We calculated the band gaps of 13 crystals that contain oxygen. The calculations used PBEsol and were run in GPAW. All structures come from an earlier relaxation with PBE. Unlike the other columns, the mean atomic mass was not calculated. It is taken from the formula.

| crystal | band gap (eV) | mean atomic mass (u) |
|---|---|---|
| BeNiO2 (P3m1) | 0.000 | 24.93 |
| Y2ScAlO6 (P4/mmm) | 2.367 | 34.57 |
| SnSiO4 (P-42_1m) | 1.700 | 35.13 |
| SnSiO4 (P6_3mc) | 2.754 | 35.13 |
| SiGeSn2O8 (C2/m) | 1.066 | 38.84 |
| ZrHfTiSiO8 (Pmm2) | 2.982 | 39.47 |
| Zn4Ge3SnO12 (Cm) | 1.931 | 39.51 |
| HfSiO4 (I4_1/amd) | 5.216 | 45.10 |
| WMoO6 (P4/mmm) | 0.000 | 46.97 |
| Ge3SnO4 (Cmmm) | 0.000 | 50.07 |
| Tl3As5O9 (P31m) | 2.925 | 66.57 |
| Ta3WO8 (Pmmm) | 0.000 | 71.22 |
| NbTeO (Cmmm) | 0.000 | 78.83 |

Compare ZrHfTiSiO8 (band gap 2.982 eV, mean atomic mass 39.47 u) with Tl3As5O9 (band gap 2.925 eV, mean atomic mass 66.57 u). The band gaps nearly match, the mean atomic masses do not. The mean atomic mass does not follow the band gap in any clear way here. The 5 crystals that contain silicon have a mean band gap of 2.744 eV. The others have a mean of 0.903 eV.